The table lists outward shift of the neighbours, defect formation energy and maximum shift of a host atom for 9 point defects in crystals that contain zinc. We compute all values with SevenNet-0+D3(BJ) in SevenNet.

```
crystal,crystal structure,defect,mean outward shift of neighbours (Å),defect formation energy (eV),max. shift of a host atom (Å)
MgZnO2,P3m1,"Zn-on-Mg antisite, cell of 36 atoms",0.020,2.53,0.0
ZnCdSn2O6,R3,"Sn-on-Zn antisite, cell of 40 atoms",-0.017,0.58,0.1
MgZn4CdO6,P3m1,"Zn vacancy (site 1 of 4), cell of 35 atoms",0.316,5.47,0.4
Zn3P2S8,P-4n2,"S vacancy (3-fold site), cell of 25 atoms",0.059,1.84,0.9
Mg3ZnF8,Pmmm,"Mg vacancy (site 3 of 3), cell of 35 atoms",0.160,11.95,0.2
MgZnSn2O6,R3,"Zn-on-Sn antisite (site 2 of 2), cell of 40 atoms",0.028,3.93,0.2
Sc3Zn2InO8,Cm,"Zn vacancy (site 1 of 2), cell of 27 atoms",0.233,5.77,0.3
Mg3Zn4O7,R3m,"Mg vacancy (site 2 of 3), cell of 41 atoms",0.320,8.46,0.3
Zn2NCl,P3m1,"Zn vacancy (3-fold site), +2% biaxial strain in the (0001) plane, cell of 35 atoms",0.421,4.22,0.4
```

The table shows the outward shift of the neighbours mostly following the maximum shift of a host atom: larger maximum shift of a host atom, larger outward shift of the neighbours. Not every pair follows the pattern. For the S vacancy in Zn3P2S8 and the Mg vacancy in Mg3Zn4O7, the maximum shifts of a host atom are 0.9 Å and 0.3 Å, so the S vacancy in Zn3P2S8 has the larger maximum shift of a host atom, yet the outward shifts of the neighbours are 0.059 Å and 0.320 Å, and the outward shift of the neighbours of the S vacancy in Zn3P2S8 is the smaller one.

Defect energies refer to neutral defects, with atoms exchanged with the pure elements.